This table holds band gaps of 7 crystals of three elements. None of it is measured. I calculated everything with PBE0@PBE in GPAW. Structural relaxation was done separately, with PBE. I took the mean atomic mass from the formula, not from the calculations.

| crystal | mean atomic mass (u) | band gap (eV) |
|---|---|---|
| HfPtSi (half-Heusler) | 134 | 2.135 |
| TlBiS2 (R-3m) | 119 | 1.455 |
| LiInSe2 (Pna2_1) | 70 | 3.118 |
| YTaO4 (Pbcn) | 56 | 5.902 |
| CsClO3 (R3m) | 43 | 7.856 |
| KNbO3 (cubic perovskite) | 36 | 4.036 |
| SiCO4 (P2_1) | 17 | 9.151 |

SiCO4 has the largest band gap in the table, 9.151 eV. TlBiS2 has the smallest, 1.455 eV. A larger band gap tends to go with a lower mean atomic mass, though not in every case. Compare HfPtSi and TlBiS2. The band gap of HfPtSi is larger (2.135 eV against 1.455 eV), but its mean atomic mass, 134 u, is higher than that of TlBiS2, 119 u. Mean band gap: 6.736 eV for the 4 crystals that contain oxygen, 2.236 eV for the rest.